**Calculated degree of spin polarisation near the Fermi level, density of states near the Fermi level and net spin moment per atom of crystals that contain iron**

The degree of spin polarisation near the Fermi level, density of states near the Fermi level and net spin moment per atom of 8 crystals that contain iron were computed with TPSS. VASP was used for all runs, and the table shows the results. These calculations start from structures relaxed with a different method, PBEsol.

| crystal | structure | degree of spin polarisation (%) | DOS within 0.2 eV of the Fermi level (states/eV per atom) | net moment per atom (μB) |
|---|---|---|---|---|
| Fe2CoPt | Cmmm | 58.9 | 0.9 | 1.845 |
| Fe2Co2Ni | R3m | 52.7 | 0.9 | 1.789 |
| Fe3PdN | Pm-3m | 64.0 | 0.8 | 1.630 |
| FePd | NiAs type | 64.3 | 0.8 | 1.605 |
| FeNi | P4/mmm | 36.5 | 0.6 | 1.599 |
| FeCoNiPd | Pmmm | 43.7 | 0.5 | 1.393 |
| Fe2Ni2PdPt3 | Pmmm | 54.4 | 0.8 | 1.188 |
| LaFeO3 | cubic perovskite | 66.1 | 0.5 | 0.521 |

The net spin moment per atom and the density of states near the Fermi level tend to rise together. A larger net spin moment per atom usually comes with a higher density of states near the Fermi level. FeNi and Fe2Ni2PdPt3 go against this. FeNi has a larger net spin moment per atom (1.599 μB against 1.188 μB), yet its density of states near the Fermi level is lower (0.6 states/eV per atom against 0.8 states/eV per atom).